### Calculated effective hole mass, band gap and effective electron mass of sheets that contain zirconium

The following table holds the effective hole mass, band gap and effective electron mass of 6 sheets that contain zirconium. All values come from calculations with GLLB-SC in GPAW. The crystal structures stem from an earlier relaxation with PBE+D3(BJ).

```
crystal,form,hole mass (mₑ),band gap (eV),electron mass (mₑ)
ZrBrN,2 layers,0.58,3.515,0.4
Zr2PtSnS8,single layer,0.59,1.726,0.4
ZrSeS,2 layers,0.27,1.270,0.5
ZrHf3S8,2 layers,0.31,2.171,0.5
ZrGeTe4,single layer,0.20,1.236,0.5
ZrS2,single layer,0.32,2.270,0.5
```

Among the crystals, ZrBrN reaches the largest band gap with 3.515 eV, while ZrGeTe4 shows the smallest band gap with 1.236 eV. Sorting by effective hole mass, we find that the band gap mostly rises along with it.

A case that does not fit is the comparison of Zr2PtSnS8 (effective hole mass 0.59 mₑ, band gap 1.726 eV) with ZrS2 (effective hole mass 0.32 mₑ, band gap 2.270 eV), where the larger effective hole mass is accompanied by a smaller band gap. ZrBrN and Zr2PtSnS8 have nearly the same effective hole mass (0.58 mₑ and 0.59 mₑ), but clearly different values of the band gap (3.515 eV and 1.726 eV).